### Calculated ionisation energy and electron affinity for single layers

The table below gives the ionisation energy and electron affinity of 12 single layers, calculated with HSE06 in VASP. Before these calculations, all structures were relaxed with r2SCAN.

| crystal | ionisation energy (eV) | electron affinity (eV) |
|---|---|---|
| ZrO2 | 8.893 | 2.76 |
| GeO | 6.295 | 2.98 |
| HfS3 | 6.528 | 4.53 |
| Ti2W2MoS10 | 6.504 | 6.04 |
| TiSeS | 6.945 | 5.51 |
| CrPS4 | 6.644 | 4.26 |
| K2O | 2.389 | 1.11 |
| Pb3Bi2Sb4Te12 | 5.548 | 4.32 |
| BiTeCl | 6.570 | 3.95 |
| ZrS2 | 7.051 | 4.98 |
| ZrSe2 | 6.185 | 4.90 |
| GaS | 6.768 | 3.48 |

Across these entries, the ionisation energy and the electron affinity vary without an evident pattern between them.